For 13 crystals of space group P3_121, the table gives the band gaps. The values come from calculations with PBEsol, carried out in GPAW 26.7.0. The mean atomic mass in the table comes from the chemical formula, not from the calculations.

```
crystal  mean atomic mass (u)  band gap (eV)
Te                     127.60            0.0
HgS                    116.33            0.0
CdSe                    95.69            0.2
HfO2                    70.16            4.5
AlBiO4                  49.99            1.2
AlSbO4                  35.46            2.7
InPO4                   34.96            3.2
S                       32.06            1.8
SiS2                    30.74            2.2
FePO4                   25.14            1.1
AlPO4                   20.33            5.7
AlNO4                   17.50            5.5
B2O3                    13.92            6.4
```

- As a rule, a larger band gap goes with a lower mean atomic mass, though the rule need not hold for every pair.
- HfO2 and FePO4 form an exception. The band gap of HfO2 (4.5 eV) is larger than that of FePO4 (1.1 eV). Even so, the mean atomic mass of HfO2 (70.16 u) is higher than that of FePO4 (25.14 u).
- Averaged over the 8 crystals that contain oxygen, the band gap is 3.8 eV. For the remaining crystals the mean is 0.8 eV.

Band gaps calculated with PBEsol are usually smaller than measured ones.